For 10 crystals that contain silicon, the formation energy, volume per atom and minimum direct gap were calculated with PBE using SIESTA 5.4.2, and the results are collected below. Mean atomic masses follow directly from the formulas and are not calculation results.

```
crystal,structure,formation energy (eV/atom),mean atomic mass (u),volume per atom (Å³),minimum direct gap (eV)
Li2Si2O5,Ccc2,-2.61,16.67,11.8,5.2
Si3N4,Fd-3m,-1.09,20.04,8.5,3.3
Mg4SiSnO8,P2/m,-2.50,26.57,10.4,3.1
Si3SnO8,Fmm2,-2.22,27.58,20.7,3.1
Cu4SiCS6,C2,-0.14,40.55,18.4,0.9
TiNiSi,half-Heusler,-0.76,44.88,14.5,1.3
HfSiSn2O8,Cmmm,-2.22,47.67,11.6,1.6
Ag2SiO3,Cmcm,-1.31,48.64,14.8,0.9
HfSiC2,R3m,-0.06,57.65,13.4,1.3
ZrSi3Ge4,P3m1,0.15,58.25,24.1,0.5
```

The volume per atom is largest for ZrSi3Ge4, at 24.1 Å³, and smallest for Si3N4, at 8.5 Å³. The volume per atom is usually smaller where the minimum direct gap is larger.

Compared with TiNiSi, Si3SnO8 has a larger minimum direct gap (3.1 eV versus 1.3 eV) and yet a larger volume per atom (20.7 Å³ versus 14.5 Å³). The comparison of Li2Si2O5 with Mg4SiSnO8 also runs against the tendency. Li2Si2O5 has a larger minimum direct gap, 5.2 eV compared with 3.1 eV, while its volume per atom, 11.8 Å³, is larger than that of Mg4SiSnO8, 10.4 Å³.